**Density of states near the Fermi level and work function for films with (100) faces**

For 10 films with (100) faces we calculated the density of states near the Fermi level and work function with RPBE in Quantum ESPRESSO 7.5. The values are set out in the following table. The geometries used here are those obtained from an earlier relaxation with PBEsol.

```
crystal	crystal structure	film	DOS within 0.2 eV of the Fermi level (states/eV per atom)	work function (eV)
WP2(100)	C2/m	3.7 Å	0.577	4.6
PtRuRe2Si2(100)	Pmn2_1	7.9 Å	0.701	4.8
Ir5Se2O8(100)	–	11 Å, Se at the surface	0.677	4.8
Ru5Se2O8(100)	–	11 Å, Se at the surface	0.497	4.9
Ir5S2O8(100)	–	11 Å, S at the surface	0.624	5.3
Ru5S2O8(100)	–	11 Å, S at the surface	0.539	5.4
RuO2(100)	–	11 Å, O at the surface	0.582	5.5
Ti3Ir3Se2O10(100)	–	10 Å, Se at the surface	0.622	5.7
TiIrO4(100)	–	10 Å, O at the surface	0.601	5.7
IrO2(100)	–	11 Å, O at the surface	0.803	5.9
```

For work function, the extremes are IrO2(100) at 5.9 eV and WP2(100) at 4.6 eV, the former being the largest and the latter the smallest in the table. The work function and the density of states near the Fermi level do not appear to be related in any consistent way here. Splitting the table, the 5 crystals that contain iridium give a mean work function of 5.5 eV and the others 5.0 eV.